Results for crystals of space group C222 that contain phosphorus: formation energy, band gap and lattice parameter c

Listed below are 13 crystals of space group C222 that contain phosphorus together with their formation energy, band gap and lattice parameter c. Each value is the result of an r2SCAN calculation performed in VASP.

```json
[
  {"crystal": "Al5InP6", "formation energy (eV/atom)": -0.679, "band gap (eV)": 1.944, "c (Å)": 5.54},
  {"crystal": "Al6AsP5", "formation energy (eV/atom)": -0.726, "band gap (eV)": 1.797, "c (Å)": 5.51},
  {"crystal": "AlGa2In2P5", "formation energy (eV/atom)": -0.482, "band gap (eV)": 1.743, "c (Å)": 5.62},
  {"crystal": "Al6SbAs4P", "formation energy (eV/atom)": -0.565, "band gap (eV)": 1.515, "c (Å)": 5.73},
  {"crystal": "Al4Cu2AsPSe4", "formation energy (eV/atom)": -0.726, "band gap (eV)": 1.234, "c (Å)": 5.55},
  {"crystal": "Ga6SbAsP4", "formation energy (eV/atom)": -0.421, "band gap (eV)": 1.145, "c (Å)": 5.60},
  {"crystal": "In6AsP5", "formation energy (eV/atom)": -0.373, "band gap (eV)": 0.866, "c (Å)": 5.94},
  {"crystal": "Sc4Cu2AsPSe4", "formation energy (eV/atom)": -1.146, "band gap (eV)": 0.711, "c (Å)": 5.93},
  {"crystal": "In6SbAsP4", "formation energy (eV/atom)": -0.326, "band gap (eV)": 0.467, "c (Å)": 6.05},
  {"crystal": "In3As2P", "formation energy (eV/atom)": -0.382, "band gap (eV)": 0.378, "c (Å)": 6.04},
  {"crystal": "Ga4Cu2AsPSe4", "formation energy (eV/atom)": -0.537, "band gap (eV)": 0.365, "c (Å)": 5.56},
  {"crystal": "AlGaIn4Bi4P2", "formation energy (eV/atom)": -0.101, "band gap (eV)": 0.000, "c (Å)": 6.32},
  {"crystal": "In4Cu2AsPSe4", "formation energy (eV/atom)": -0.495, "band gap (eV)": 0.000, "c (Å)": 5.91}
]
```

- The band gap decreases monotonically in the series Al4Cu2AsPSe4 1.234 eV, Ga4Cu2AsPSe4 0.365 eV, In4Cu2AsPSe4 0.000 eV, where only one element varies, down a group of the periodic table.
- Across the table, the lattice parameter c tends to decrease as the band gap increases, though not in every case.
- One departure from the trend concerns In6AsP5 and Ga4Cu2AsPSe4. With a band gap of 0.866 eV, In6AsP5 lies above Ga4Cu2AsPSe4 at 0.365 eV, but its lattice parameter c, 5.94 Å, is larger than that of Ga4Cu2AsPSe4, 5.56 Å.
- Dividing the table into the 6 crystals that contain aluminium and the remainder gives mean band gaps of 1.372 eV and 0.562 eV, respectively.